Elastic constant C11 and shear modulus for a set of crystals that contain carbon

For 10 crystals that contain carbon, we calculated elastic constant C11 and shear modulus with PET-MAD-S 1.6, using UPET. The results are given in the following table.

```
crystal,C11 (GPa),shear modulus (GPa)
RuWC (R3m),447.83,125.0
Hf2Si3C5 (R3m),325.04,74.7
Nb2Mo2P3C (P3m1),323.08,134.6
TiTa2NbC4 (R3m),439.82,156.4
Si2SnC (P31m),207.37,69.5
Lu6ZnGeC2 (P4/mmm),214.11,70.4
Si2Ge3Sn2C (R3m),133.00,42.0
TaNb2C3 (P-3m1),403.49,130.0
ZrC (zinc blende),194.37,49.6
SiSnC3 (R3m),303.22,102.3
```

When the crystals are compared pairwise, the one with the higher shear modulus mostly has the higher elastic constant C11 too. Not every pair follows the rule. For Nb2Mo2P3C the shear modulus is 134.6 GPa and for RuWC it is 125.0 GPa, yet the elastic constant C11 of Nb2Mo2P3C (323.08 GPa) is lower than that of RuWC (447.83 GPa).